### Calculated volume per atom, minimum direct gap and density for crystals that contain barium

Below are the volume per atom, minimum direct gap and density of 10 crystals that contain barium, all calculated with PBE using SIESTA.

| crystal | volume per atom (Å³) | minimum direct gap (eV) | density (g/cm³) |
|---|---|---|---|
| Ba2VBiO6 (I4/m) | 15.272 | 1.2 | 6.86 |
| BaSrAsI (R3m) | 39.646 | 1.9 | 4.47 |
| Ba4PtO6 (R-3c) | 18.027 | 1.8 | 7.04 |
| Cs2Ba2Br3Cl3 (P-4m2) | 45.229 | 4.2 | 3.25 |
| BaWO4 (I4_1/amd) | 19.790 | 4.5 | 5.39 |
| Ba3Nb2ZnO9 (P-3m1) | 14.161 | 2.9 | 6.31 |
| Ba2TaSbO6 (R-3) | 15.891 | 2.0 | 7.04 |
| BaBr2 (fluorite) | 39.041 | 5.1 | 4.21 |
| Ba2LaTaO6 (C2/m) | 16.554 | 3.6 | 6.93 |
| BaCl2 (fluorite) | 33.532 | 5.9 | 3.44 |

Where the density is higher, the minimum direct gap is mostly smaller. Ba2LaTaO6 does not follow this: its density is higher than that of BaSrAsI (6.93 g/cm³ against 4.47 g/cm³), yet its minimum direct gap is larger (3.6 eV against 1.9 eV).

I found a further exception in Ba2TaSbO6 and Ba2VBiO6. The density of Ba2TaSbO6 is higher (7.04 g/cm³ versus 6.86 g/cm³ for Ba2VBiO6), but its minimum direct gap is larger than that of Ba2VBiO6 (2.0 eV versus 1.2 eV). The mean minimum direct gap is 2.7 eV for the 6 crystals that contain oxygen and 4.3 eV for all other crystals in the table.